# Point defects in crystals that contain aluminium: calculated change in volume per atom, density of states near the Fermi level and distance to the site's neighbours

Using GPAW with r2SCAN, we obtained the change in volume per atom, density of states near the Fermi level and distance to the site's neighbours of 20 point defects in crystals that contain aluminium, listed below.

| crystal | crystal structure | defect | change in volume (%) | DOS within 0.4 eV of the Fermi level (states/eV per atom) | mean distance to neighbours (Å) |
|---|---|---|---|---|---|
| AlCu | NiAs type | 25% Au | 7.4 | 0.24 | 2.807 |
| Al3B5As8 | Cm | 20% Si | 5.2 | 0.14 | 2.320 |
| AlRu | CsCl type | 25% Nb | 4.8 | 0.51 | 2.628 |
| Al2NiPt | Pmn2_1 | 25% Ga | 4.0 | 0.32 | 2.741 |
| Al2Cu | I4/mcm | 12.5% Ti | 3.2 | 0.36 | 2.631 |
| YAl2Ge2 | P-3m1 | Bi-doped, cell of 30 atoms | 3.0 | 0.31 | 2.789 |
| Nb2AlC | P6_3/mmc | 25% Cd | 2.5 | 0.40 | 3.097 |
| Ti5Al10Ru | P4mm | 20% Hf | 2.2 | 0.47 | 2.871 |
| Li8AlGa3Rh4 | P-43m | Hg-doped, cell of 32 atoms | 2.2 | 0.31 | 2.696 |
| Ti3AlC | Pm-3m | 25% Pb | 1.6 | 0.75 | 3.001 |
| CaAl2 | cubic Laves | 25% La | 1.5 | 0.48 | 3.371 |
| Ti4AlSi3 | I4/mmm | 16.7% As | 1.4 | 0.57 | 2.775 |
| Nb3Al | Pm-3n | 25% Mg | 1.4 | 1.20 | 2.968 |
| AlNi | P3m1 | 16.7% Fe | 1.3 | 0.58 | 2.631 |
| Ta3Al5 | Pmmm | 16.7% Zr, +1.2% biaxial strain in the (010) plane | 1.2 | 0.42 | 2.893 |
| Al3PN2 | P3m1 | 25% C | 0.9 | 0.12 | 1.944 |
| Nb2AlMo2C3 | P6_3/mmc | 25% W | 0.0 | 0.44 | 2.084 |
| Al2CuIr | P4/mmm | 25% Zn | −0.2 | 0.27 | 2.594 |
| Zr10AlGaSn6 | P-31m | 10% Hf | −0.3 | 0.57 | 3.027 |
| ZrAl3 | I4/mmm | 16.7% Zn | −0.6 | 0.28 | 2.903 |

In this set, the change in volume per atom spans −0.6 % (ZrAl3 with 16.7% Zn) to 7.4 % (AlCu with 25% Au). No clear trend links the density of states near the Fermi level to the change in volume per atom within this table.